I ran SevenNet-l3i5 calculations in SevenNet for 8 crystals of two elements and collected their volume per atom, minimum optical phonon frequency and formation energy in the table below. The column with the mean atomic mass comes from the formula alone.

| crystal | structure | volume per atom (Å³) | mean atomic mass (u) | min. optical phonon at Γ (cm⁻¹) | formation energy (eV/atom) |
|---|---|---|---|---|---|
| Ir2Si3 | P-3m1 | 15.143 | 93.74 | 57.1 | -0.49 |
| Fe3Sb | Cu3Au type | 13.634 | 72.32 | 61.0 | 0.09 |
| TiMo3 | Cmmm | 16.008 | 83.93 | 84.3 | -0.08 |
| Fe4Ni3 | I4mm | 11.384 | 57.07 | 85.8 | -0.03 |
| NiIr | Cmmm | 12.877 | 125.46 | -89.3 | 0.11 |
| RhRu3 | Pmmn | 13.950 | 101.53 | 65.2 | 0.00 |
| Co2Cu | P4/mmm | 13.974 | 60.47 | -116.4 | 0.69 |
| Ge7Sn | Pmm2 | 25.040 | 78.39 | 56.4 | 0.01 |

Of all entries, Fe4Ni3 shows the highest minimum optical phonon frequency (85.8 cm⁻¹), while Co2Cu shows the lowest minimum optical phonon frequency (-116.4 cm⁻¹). Crystals with a higher minimum optical phonon frequency tend to have a lower formation energy, though not in every case. Not every crystal fits. Compared with Ir2Si3, Fe4Ni3 has a higher minimum optical phonon frequency (85.8 cm⁻¹ versus 57.1 cm⁻¹) but a higher formation energy (-0.03 eV/atom versus -0.49 eV/atom). A close match in minimum optical phonon frequency does not mean a close match in formation energy. Ir2Si3 (57.1 cm⁻¹) and Ge7Sn (56.4 cm⁻¹) show this, with formation energies of -0.49 eV/atom and 0.01 eV/atom. For the table of phonon frequencies, the convention I follow is that a negative number marks an imaginary frequency. An imaginary frequency indicates that this form of the structure is not stable.